The change in volume per atom and distance to the site's neighbours listed here for 15 point defects in crystals that contain hafnium are calculated values (PET-OMat-S, UPET).

<table>
<tr><th>crystal</th><th>crystal structure</th><th>defect</th><th>change in volume (%)</th><th>mean distance to neighbours (Å)</th></tr>
<tr><td>HfTiNi2O6</td><td>R3</td><td>Cr-doped, cell of 40 atoms</td><td>−0.29</td><td>2.0490</td></tr>
<tr><td>Zr3HfC2N2</td><td>Cm</td><td>25% S</td><td>5.53</td><td>2.4949</td></tr>
<tr><td>Zr3HfSi8</td><td>C222</td><td>11.1% W</td><td>−1.99</td><td>2.9308</td></tr>
<tr><td>ZrHfCo4Si4</td><td>P4/mmm</td><td>12.5% Ge</td><td>1.08</td><td>2.3164</td></tr>
<tr><td>HfFe2</td><td>cubic Laves</td><td>25% Zr</td><td>0.95</td><td>2.9271</td></tr>
<tr><td>HfGeO4</td><td>Cmmm</td><td>6.25% N</td><td>0.64</td><td>2.0629</td></tr>
<tr><td>Zr2HfTiO8</td><td>I-4</td><td>Ta-doped, cell of 48 atoms</td><td>0.05</td><td>1.8995</td></tr>
<tr><td>Hf3Si3N8</td><td>R3</td><td>12.5% C</td><td>1.84</td><td>1.9006</td></tr>
<tr><td>HfO2</td><td>P4_2/nmc</td><td>6.25% Fe</td><td>0.71</td><td>1.9272</td></tr>
<tr><td>ZrHfN2</td><td>C2/m</td><td>25% C</td><td>2.02</td><td>2.2828</td></tr>
<tr><td>HfMoN2</td><td>P-6m2</td><td>12.5% C</td><td>0.55</td><td>2.2126</td></tr>
<tr><td>HfTi2N3</td><td>I4/mmm</td><td>10% Zr</td><td>1.61</td><td>2.2468</td></tr>
<tr><td>HfTiSi2</td><td>Pmc2_1</td><td>12.5% Zr</td><td>1.05</td><td>2.7566</td></tr>
<tr><td>Hf2CN</td><td>R-3m</td><td>25% Sn</td><td>15.19</td><td>2.8746</td></tr>
<tr><td>HfSn3O8</td><td>Cmmm</td><td>Bi-doped, cell of 24 atoms</td><td>3.09</td><td>2.2330</td></tr>
</table>

The largest distance to the site's neighbours belongs to Zr3HfSi8 with 11.1% W, at 2.9308 Å, and the smallest distance to the site's neighbours to Ta-doped Zr2HfTiO8, at 1.8995 Å. Here the change in volume per atom gives no clear indication of the distance to the site's neighbours. Crystals that contain oxygen (5 in the table) average 2.0343 Å in distance to the site's neighbours, while the others average 2.4943 Å.